The table below contains 13 crystals that contain indium, together with their maximum zone-centre phonon frequency without LO shift, minimum optical phonon frequency and bulk modulus as calculated in VASP 6.6.1 with PBEsol.

| crystal | max. phonon at Γ, no LO shift (cm⁻¹) | min. optical phonon at Γ (cm⁻¹) | bulk modulus (GPa) |
|---|---|---|---|
| InTlI2 (P4/mmm) | 82.73 | 15.1 | 23 |
| LuIn2Si (P4/mmm) | 203.11 | 55.8 | 75 |
| MnInCl3 (R3m) | 238.37 | 22.2 | 34 |
| YScIn2N4 (P4mm) | 605.12 | 91.3 | 179 |
| Al3InN4 (Pm) | 769.81 | 130.6 | 182 |
| AlGaIn2Sb4 (Cm) | 301.28 | 34.4 | 46 |
| ScInCu2O4 (R-3m) | 730.54 | 44.5 | 141 |
| In4Sb3P (P-4m2) | 270.53 | 35.4 | 47 |
| Ga2In2SbAs3 (Cm) | 245.95 | 32.8 | 56 |
| Ga2In2Sb3As (Pmm2) | 221.05 | 36.5 | 50 |
| YSc2InN4 (Pmmm) | 604.07 | 106.0 | 191 |
| InAlSb2 (P-4m2) | 307.82 | 47.4 | 48 |
| LuInO3 (R-3c) | 598.87 | -144.4 | 137 |

The minimum optical phonon frequency is highest for Al3InN4, at 130.6 cm⁻¹, and lowest for LuInO3, at -144.4 cm⁻¹. The table shows a tendency for the bulk modulus to be higher in crystals whose minimum optical phonon frequency is higher. One exception concerns In4Sb3P and LuInO3. The minimum optical phonon frequency is higher for In4Sb3P (35.4 cm⁻¹) than for LuInO3 (-144.4 cm⁻¹), while the bulk modulus of In4Sb3P, at 47 GPa, is lower than that of LuInO3, at 137 GPa. The 3 crystals that contain nitrogen have a mean minimum optical phonon frequency of 109.3 cm⁻¹, while the others have a mean of 18.0 cm⁻¹.

Where the table gives a negative phonon frequency, the frequency is in fact imaginary. This means the structure cannot be regarded as stable in this form.